Minimum direct gap and mean nearest-neighbour distance of films that contain silicon from calculation

Using the unnamed code with PBE, we calculated the minimum direct gap and mean nearest-neighbour distance of 13 films that contain silicon, and the results are collected in the table.

\begin{tabular}{lrrrr}
\hline
crystal & crystal structure & film & minimum direct gap (eV) & mean nearest-neighbour distance (Å) \\
\hline
SiO2(001) & rutile & 4.0 Å & 2.2 & 1.67 \\
SiGeO4(110) & C222\_1 & 5.1 Å & 4.3 & 1.67 \\
SnSiO4(100) & I-4 & 7.9 Å & 3.1 & 1.69 \\
HfSiO4(110) & I4\_1/amd & 7.0 Å & 4.2 & 1.73 \\
Lu2Si3N4O3(100) & P-42\_1m & 7.6 Å & 1.3 & 1.73 \\
Ga2SiGeO7(010) & Cm & 12.2 Å & 2.0 & 1.74 \\
TiSiC2(11-20) & P3m1 & 6.4 Å & 0.9 & 1.89 \\
Si3GeSn2C4(11-20) & P3m1 & 3.4 Å & 0.9 & 1.93 \\
Si3Ge2SnC2(11-20) & P3m1 & 3.6 Å & 0.8 & 1.98 \\
Si2GeC(110) & Pmc2\_1 & 9.0 Å & 0.9 & 1.99 \\
Al4SiC2(11-20) & R-3m & 3.6 Å & 1.2 & 2.00 \\
SiGe6C(11-20) & P3m1 & 3.9 Å & 0.5 & 2.21 \\
SiGe2Pb(100) & Pmn2\_1 & 8.4 Å & 0.3 & 2.51 \\
\hline
\end{tabular}

Crystals with a larger minimum direct gap mostly have a smaller mean nearest-neighbour distance, though there are exceptions. HfSiO4(110) and SiO2(001) run against this tendency: HfSiO4(110) has the larger minimum direct gap of the two (4.2 eV against 2.2 eV), yet its mean nearest-neighbour distance is larger (1.73 Å against 1.67 Å).